Listed here are 13 crystals that contain germanium together with their density, density of states near the Fermi level and mean nearest-neighbour distance, as calculated in GPAW at the WC level.

```
crystal	structure	density (g/cm³)	DOS within 0.2 eV of the Fermi level (states/eV per atom)	mean nearest-neighbour distance (Å)
VMoSi3Ge	Amm2	6.240	0.4	2.594
CoGe	CsCl type	9.025	0.8	2.505
YNi2Ge2	I4/mmm	7.434	0.7	2.485
Ni2SiGe	P2_1/m	7.196	0.3	2.295
TiMoGe4	P4/mmm	7.863	0.4	2.710
ZrMoSi3Ge	Amm2	6.284	0.4	2.698
Si3GeC2	P3m1	3.873	0.3	1.979
Ge3Sn	Fm-3m	6.873	0.6	2.978
YCrGe3	P6_3/mmc	6.794	0.4	2.560
GePbP2	I-42d	6.164	0.0	2.476
PtGeTeS	R3m	9.011	0.5	2.621
Mn3Ge	Cu3Au type	8.387	1.1	2.552
LaCrGe3	P6_3/mmc	7.335	0.3	2.597
```

CoGe has the highest density in the table, at 9.025 g/cm³, while Si3GeC2 has the lowest, at 3.873 g/cm³. On the whole, the density of states near the Fermi level tends to be higher where the density is higher.

Ni2SiGe does not follow this pattern: its density is higher than that of VMoSi3Ge (7.196 g/cm³ against 6.240 g/cm³), yet its density of states near the Fermi level is lower (0.3 states/eV per atom against 0.4 states/eV per atom). The 4 crystals that contain silicon have a mean density of 5.898 g/cm³. For the remainder the mean is 7.654 g/cm³.